Calculations with PET-OMat-S+D3(BJ) in UPET gave the shear modulus and elastic constant C11 of the 14 crystals of space group P4/mmm shown below. Not all of these crystals need be attainable in practice. Calculations of this type cannot decide that, and some exist only on paper.

```
crystal	shear modulus (GPa)	C11 (GPa)
Sc5InN6	141.88	406
YAlN2	142.08	378
YSc2AlN4	143.04	377
ScInN2	118.49	370
YScN2	138.05	356
BaCaZr2O6	80.06	315
BaSrZr2O6	92.29	312
BaZr2PbO6	85.18	298
LiMg6InO8	103.76	279
CsRbSn2I6	7.63	43
CsRbCa2I6	9.14	39
K2NiCl4	10.62	33
K2CuCl4	8.86	31
RbKIBr	6.41	22
```

At the two ends of the range in elastic constant C11 stand Sc5InN6, with 406 GPa, and RbKIBr, with 22 GPa. Where the elastic constant C11 is higher, the shear modulus is mostly higher too. The trend does not hold for BaCaZr2O6 against LiMg6InO8. Although BaCaZr2O6 has a higher elastic constant C11, 315 GPa compared with 279 GPa, its shear modulus of 80.06 GPa is lower than the 103.76 GPa of LiMg6InO8. Dividing the table by whether the crystals contain potassium gives 3 crystals with a mean elastic constant C11 of 29 GPa and a remainder with a mean of 288 GPa.